Using VASP and SCAN+rVV10, I worked out the minimum direct gap and density of 13 crystals that contain indium. The results are gathered in the table.

\begin{tabular}{lrrr}
\hline
crystal & structure & minimum direct gap (eV) & density (g/cm³) \\
\hline
LiInO2 & I4\_1/amd & 3.2 & 5.95 \\
In2Ge2O7 & C2/m & 2.6 & 5.70 \\
GaInS3 & Cmc2\_1 & 2.3 & 4.20 \\
In2S3 & I4\_1md & 2.3 & 3.64 \\
ScInSeS & R3m & 1.7 & 4.63 \\
Al2GaInP4 & P3m1 & 1.5 & 3.50 \\
AlIn3P4 & P3m1 & 1.5 & 4.27 \\
GaInTe3 & Cmc2\_1 & 0.8 & 5.87 \\
InSe & P-6m2 & 0.7 & 5.51 \\
AlGa2InAs4 & Amm2 & 0.6 & 5.04 \\
AlIn3As4 & P3m1 & 0.4 & 5.23 \\
NaIn3Sb2Te2 & P-4m2 & 0.3 & 4.98 \\
KIn3Sb2Te2 & P-4m2 & 0.2 & 4.71 \\
\hline
\end{tabular}

LiInO2 has the largest minimum direct gap here (3.2 eV), while KIn3Sb2Te2 sits at the other end with 0.2 eV. Here the density and the minimum direct gap appear to go their own ways. With a density of 4.63 g/cm³ for ScInSeS and 4.71 g/cm³ for KIn3Sb2Te2, the two are nearly alike in that respect. Their minimum direct gaps, 1.7 eV and 0.2 eV, are not.

Calculations like these cannot tell us whether all of these crystals can actually be made, and some of them exist only on paper.